Here are net spin moment per atom and mean nearest-neighbour distance for 9 crystals that contain nickel. The calculations used SCAN+rVV10 and were carried out in VASP. The mean atomic mass is derived from the formula, not from the calculations.

| crystal | mean atomic mass (u) | net moment per atom (μB) | mean nearest-neighbour distance (Å) |
|---|---|---|---|
| FeNiPt2 (P2/m) | 126 | 1.16 | 2.6015 |
| FeNiPd2 (P2/m) | 82 | 1.17 | 2.5973 |
| FeNi (P4/mmm) | 57 | 1.74 | 2.4853 |
| FeCo2Ni (P2/m) | 58 | 1.76 | 2.4540 |
| NiO (CsCl type) | 37 | 1.00 | 2.2333 |
| NiO (rock salt) | 37 | 1.00 | 2.0828 |
| NiO (R-3m) | 37 | 0.00 | 2.0753 |
| Hf2FeNiO6 (R3) | 57 | 0.60 | 2.0234 |
| Ti2FeNiO6 (R3) | 31 | 0.60 | 1.9160 |

The mean nearest-neighbour distance ranges from 1.9160 Å for Ti2FeNiO6 to 2.6015 Å for FeNiPt2. A larger mean nearest-neighbour distance tends to go with a higher mean atomic mass. Compare NiO (CsCl type) with Hf2FeNiO6. The mean nearest-neighbour distance of NiO (CsCl type), 2.2333 Å, is larger than the 2.0234 Å of Hf2FeNiO6. The mean atomic mass of NiO (CsCl type), 37 u, is lower than the 57 u of Hf2FeNiO6. This goes against the tendency. FeNiPt2 and FeNiPd2 have nearly the same mean nearest-neighbour distance, 2.6015 Å and 2.5973 Å. Their mean atomic masses differ clearly, at 126 u and 82 u.